Below are the minimum direct gap, electron affinity and ionisation energy of 15 films that contain tellurium. All values were calculated with LDA, using GPAW 26.7.0. The crystal structures had been relaxed with PBEsol beforehand.

| crystal | crystal structure | film | minimum direct gap (eV) | electron affinity (eV) | ionisation energy (eV) |
|---|---|---|---|---|---|
| BaTe(110) | – | 10 Å, Ba at the surface | 1.68 | 2.79 | 4.2 |
| ZnBeTeS(010) | Cm | 3.9 Å | 3.38 | 2.85 | 6.0 |
| BaSrTe2(110) | – | 10 Å, Sr at the surface | 1.75 | 3.00 | 4.5 |
| TeO2(001) | P4_12_12 | 9.3 Å | 2.63 | 3.18 | 5.6 |
| MgCdTe2(110) | I-42d | 4.6 Å | 2.48 | 3.36 | 5.8 |
| MgZn2CdTe4(010) | Cm | 8.8 Å | 1.79 | 3.78 | 5.6 |
| MgZnCdTe3(10-10) | P6_3mc | 7.7 Å | 1.63 | 3.95 | 5.6 |
| GeTe(100) | – | 12 Å, Ge at the surface | 0.55 | 3.99 | 4.5 |
| AlAuTe2(11-20) | P3m1 | 8.8 Å | 1.16 | 4.09 | 5.2 |
| Zn2HgTe3(11-20) | P3m1 | 8.8 Å | 1.21 | 4.10 | 5.3 |
| Bi2Sb2Te3Se3(010) | C2/m | 8.4 Å | 0.65 | 4.13 | 4.8 |
| Sn2TeS(010) | Cm | 6.4 Å | 0.33 | 4.23 | 4.4 |
| Ge5Te2Se2S(010) | Cm | 8.0 Å | 0.76 | 4.32 | 4.9 |
| RhAsTe(001) | P2_13 | 6.2 Å | 0.33 | 4.76 | 5.1 |
| BaPbTe2(110) | – | 10 Å, Pb at the surface | 0.83 | 4.79 | 5.5 |

The 4 crystals that contain zinc have a mean minimum direct gap of 2.00 eV. The others have a mean of 1.20 eV. In most cases, a crystal whose electron affinity is larger has a smaller minimum direct gap.

Compare TeO2(001) with BaTe(110): the electron affinity is 3.18 eV and 2.79 eV, so TeO2(001) has the larger electron affinity. The minimum direct gap of TeO2(001) (2.63 eV) is nevertheless larger than that of BaTe(110) (1.68 eV). Likewise, BaPbTe2(110) has a larger electron affinity than GeTe(100) (4.79 eV vs. 3.99 eV) and nevertheless a larger minimum direct gap (0.83 eV vs. 0.55 eV).